### Change in volume per atom, density of states near the Fermi level and distance to the site's neighbours of point defects in crystals that contain iridium from calculation

The following table reports calculated change in volume per atom, density of states near the Fermi level and distance to the site's neighbours for 16 point defects in crystals that contain iridium, obtained with PBEsol in VASP.

```
crystal,crystal structure,defect,change in volume (%),DOS within 0.4 eV of the Fermi level (states/eV per atom),mean distance to neighbours (Å)
SrIr2,I4_1/amd,"12.5% La, −1% biaxial strain in the (001) plane",0.10,0.891,3.18
IrMo3,Pm-3n,12.5% Pt,0.09,1.070,2.77
InIr3,Cu3Au type,"Zn-doped, cell of 32 atoms",-1.01,0.981,2.72
IrSn2,fluorite,"Al-doped, cell of 24 atoms",-1.40,0.449,2.69
Pt3IrSi4,Pm,16.7% Ag,1.10,0.236,2.68
V6CoIr,Pm-3,"Ni-doped, cell of 32 atoms",0.14,0.930,2.61
V3Ir,Pm-3n,25% Ni,-1.68,0.925,2.61
Ir4Si3Ge,Pmc2_1,16.7% As,2.00,0.399,2.59
Al3CoCuIr,P4mm,"Ga-doped, cell of 24 atoms",0.13,0.297,2.59
Co5Ir3,Fmm2,"8.33% Au, −3.6% biaxial strain in the (100) plane",0.75,1.186,2.58
Co2NiIr,P3m1,12.5% Fe,0.16,1.212,2.52
PdIrGe,P4/nmm,"Zn-doped, cell of 24 atoms",0.63,0.548,2.42
SrIrP,P2_13,25% As,2.44,0.251,2.40
Ir3RuO8,Cmmm,12.5% F,2.20,0.470,2.08
IrO2,Pa-3,6.25% P,3.73,0.584,2.05
IrRuO4,Cmmm,"Nb-doped, cell of 24 atoms",1.59,0.516,1.98
```

A larger change in volume per atom is, for most of the crystals, accompanied by a smaller distance to the site's neighbours. This trend is not without exceptions. SrIr2 with 12.5% La has a larger change in volume per atom than V3Ir with 25% Ni (0.10 % against -1.68 %), yet its distance to the site's neighbours is larger (3.18 Å against 2.61 Å). Separating the 3 crystals that contain oxygen from the rest gives mean values of the distance to the site's neighbours of 2.04 Å and 2.64 Å, respectively.